**Calculated volume per atom, minimum optical phonon frequency and maximum zone-centre phonon frequency without LO shift of crystals of space group R-3m**

Calculated values of the volume per atom, minimum optical phonon frequency and maximum zone-centre phonon frequency without LO shift are reported for 7 crystals of space group R-3m. Quantum ESPRESSO was used throughout, with PBE as the method. The mean atomic mass was obtained from the formula and not from the calculations.

```
crystal	mean atomic mass (u)	volume per atom (Å³)	min. optical phonon at Γ (cm⁻¹)	max. phonon at Γ, no LO shift (cm⁻¹)
Pb2SeS	131.4	28.472	32	181.7
Nb2CO	53.5	11.571	185	729.8
InCuO2	52.6	14.126	122	631.4
BaSrF4	50.2	18.648	76	289.3
KYS2	48.0	26.157	100	264.5
K4CdP2	47.2	36.855	52	328.2
Li7Au2N3	40.4	11.814	-168	737.6
```

The volume per atom ranges from 11.571 Å³ for Nb2CO to 36.855 Å³ for K4CdP2. A tendency for the maximum zone-centre phonon frequency without LO shift to be lower in crystals whose volume per atom is larger can be seen in the table. A deviation is observed for K4CdP2 compared with KYS2. Its volume per atom is larger (36.855 Å³ against 26.157 Å³), but its maximum zone-centre phonon frequency without LO shift (328.2 cm⁻¹) is higher than that of KYS2 (264.5 cm⁻¹). As is common for PBE, the calculated volumes tend to be slightly too large and the densities slightly too low. Negative entries in the phonon frequency table are to be read as imaginary frequencies. Where they occur, the structure is not stable in this form.